### Results for crystals of space group R-3m that contain gold: volume per atom and density of states near the Fermi level

Below are calculated volume per atom and density of states near the Fermi level for 15 crystals of space group R-3m that contain gold. The values come from PBEsol calculations run in VASP 6.6.1. The mean atomic mass is not a result of the calculations. It follows from the formula.

| crystal | volume per atom (Å³) | DOS within 0.2 eV of the Fermi level (states/eV per atom) | mean atomic mass (u) |
|---|---|---|---|
| GaAuTe2 | 23.63 | 0.49 | 130.47 |
| La2CdAu4Ge | 22.13 | 0.46 | 156.34 |
| InAu | 21.45 | 0.35 | 155.89 |
| Lu4Ag2AuIr | 20.24 | 0.56 | 163.10 |
| AgAu3Se2 | 19.76 | 0.43 | 142.79 |
| CuAuSn | 18.72 | 0.34 | 126.41 |
| CdAu | 18.29 | 0.30 | 154.69 |
| AlGaAu | 18.22 | 0.29 | 97.89 |
| Li4Au | 17.45 | 0.39 | 44.95 |
| Cu3Au3Sn2 | 16.51 | 0.26 | 127.37 |
| Zn4CdCoAu2 | 14.77 | 0.39 | 103.35 |
| Li4AlAgAu2 | 14.31 | 0.32 | 69.57 |
| Au4C3 | 14.10 | 0.42 | 117.70 |
| Ni4CuAuSn2 | 13.54 | 0.51 | 91.59 |
| GaAuO2 | 11.98 | 0.09 | 74.67 |

The largest volume per atom belongs to GaAuTe2 and the smallest volume per atom to GaAuO2. Crystals with a larger volume per atom tend to have a higher mean atomic mass as well.

Li4Au and Au4C3 do not follow this: Li4Au has the larger volume per atom (17.45 Å³ against 14.10 Å³), but its mean atomic mass is lower (44.95 u against 117.70 u). GaAuTe2 and Lu4Ag2AuIr also depart from the trend. The volume per atom of GaAuTe2 is larger, 23.63 Å³ compared with 20.24 Å³, but its mean atomic mass of 130.47 u is lower than the 163.10 u of Lu4Ag2AuIr.